This exercise uses 12 crystals of space group P6_3/m. Their volume per atom and density come from calculations with PET-OMAD-S in UPET 0.3.1. The mean atomic mass does not come from the calculations. It is found from the formula alone.

```json
[
  {"crystal": "Nb3Te4", "volume per atom (Å³)": 25.3, "mean atomic mass (u)": 112.73, "density (g/cm³)": 7.39},
  {"crystal": "Ba4Ta2O9", "volume per atom (Å³)": 17.5, "mean atomic mass (u)": 70.35, "density (g/cm³)": 6.66},
  {"crystal": "Sn3N4", "volume per atom (Å³)": 16.6, "mean atomic mass (u)": 58.88, "density (g/cm³)": 5.89},
  {"crystal": "Ge3N4", "volume per atom (Å³)": 12.4, "mean atomic mass (u)": 39.13, "density (g/cm³)": 5.25},
  {"crystal": "Ga3NO3", "volume per atom (Å³)": 13.1, "mean atomic mass (u)": 38.74, "density (g/cm³)": 4.91},
  {"crystal": "Si3Sb4", "volume per atom (Å³)": 31.2, "mean atomic mass (u)": 81.61, "density (g/cm³)": 4.34},
  {"crystal": "LaCl3", "volume per atom (Å³)": 27.3, "mean atomic mass (u)": 61.31, "density (g/cm³)": 3.73},
  {"crystal": "Si3As4", "volume per atom (Å³)": 24.5, "mean atomic mass (u)": 54.85, "density (g/cm³)": 3.72},
  {"crystal": "BBr3", "volume per atom (Å³)": 28.5, "mean atomic mass (u)": 62.63, "density (g/cm³)": 3.65},
  {"crystal": "Si3N4", "volume per atom (Å³)": 10.5, "mean atomic mass (u)": 20.04, "density (g/cm³)": 3.17},
  {"crystal": "SiP2O7", "volume per atom (Å³)": 11.8, "mean atomic mass (u)": 20.20, "density (g/cm³)": 2.85},
  {"crystal": "Si3P4", "volume per atom (Å³)": 21.2, "mean atomic mass (u)": 29.74, "density (g/cm³)": 2.33}
]
```

The volume per atom and the mean atomic mass mostly rise together. A crystal with a larger volume per atom usually has a higher mean atomic mass. The trend has exceptions. One is LaCl3. Its volume per atom is 27.3 Å³, above the 17.5 Å³ of Ba4Ta2O9. But its mean atomic mass, 61.31 u, is lower than the 70.35 u of Ba4Ta2O9.

BBr3 and Nb3Te4 give a second exception. BBr3 has the larger volume per atom, 28.5 Å³ against 25.3 Å³. Yet its mean atomic mass is lower, at 62.63 u against 112.73 u for Nb3Te4. Consider Si3N4 10.5 Å³, Ge3N4 12.4 Å³, Sn3N4 16.6 Å³. Only one element is replaced, by the next one down the group. The volume per atom goes up every time. The volume per atom ranges from 10.5 Å³ for Si3N4 to 31.2 Å³ for Si3Sb4. Now group the crystals. Those that contain nitrogen number 4. Their volume per atom averages 13.2 Å³, against 23.4 Å³ for the others.